# Band gaps for a set of crystals that contain hafnium

We calculate the band gaps of 20 crystals that contain hafnium. We use HSEsol and run the calculations in VASP. The table below shows the results. The geometries are those relaxed with PBEsol, not with the method used for the values. We list the mean atomic mass for comparison. It comes from the formula, not from the calculations.

| crystal | structure | band gap (eV) | mean atomic mass (u) |
|---|---|---|---|
| Li8HfO6 | R-3 | 7.11 | 22 |
| HfSi2O6 | C222 | 6.61 | 37 |
| ZrHfO4 | P-4m2 | 5.90 | 56 |
| ZrHfO4 | I4_1md | 5.88 | 56 |
| HfO2 | fluorite | 5.34 | 70 |
| HfTiO4 | I4_1/amd | 5.20 | 48 |
| HfSnO4 | Pnc2 | 4.69 | 60 |
| KLaHf2O6 | Fm-3m | 4.55 | 63 |
| HfTiO4 | P2/c | 4.43 | 48 |
| HfTiO4 | P2_12_12 | 4.33 | 48 |
| HfGeO4 | P-42_1m | 4.19 | 53 |
| HfTi3O8 | Cmmm | 3.41 | 38 |
| ZrHfPb2O6 | P4mm | 3.15 | 78 |
| ZrHf3Pt4Ge4 | P-43m | 1.59 | 141 |
| HfSnS3 | Pnma | 1.42 | 79 |
| HfSi5Ge6 | P3m1 | 0.51 | 63 |
| HfSnSe4 | P-4m2 | 0.00 | 102 |
| HfVSe4 | Cmmm | 0.00 | 91 |
| CsHfBr3 | P6_3/mmc | 0.00 | 110 |
| Hf3Ti2CrN6 | Pm | 0.00 | 64 |

The mean band gap is 4.98 eV for the 13 crystals that contain oxygen and 0.50 eV for all others. The band gap and the mean atomic mass tend to move in opposite directions. A larger band gap usually goes with a lower mean atomic mass. An exception is HfO2 against HfTi3O8. Its band gap is larger (5.34 eV against 3.41 eV), yet its mean atomic mass is higher (70 u against 38 u). ZrHf3Pt4Ge4 and Hf3Ti2CrN6 give one more counterexample. Here ZrHf3Pt4Ge4 has the larger band gap: 1.59 eV versus 0.00 eV. But the mean atomic mass of ZrHf3Pt4Ge4 is 141 u, and that value is higher than the 64 u of Hf3Ti2CrN6.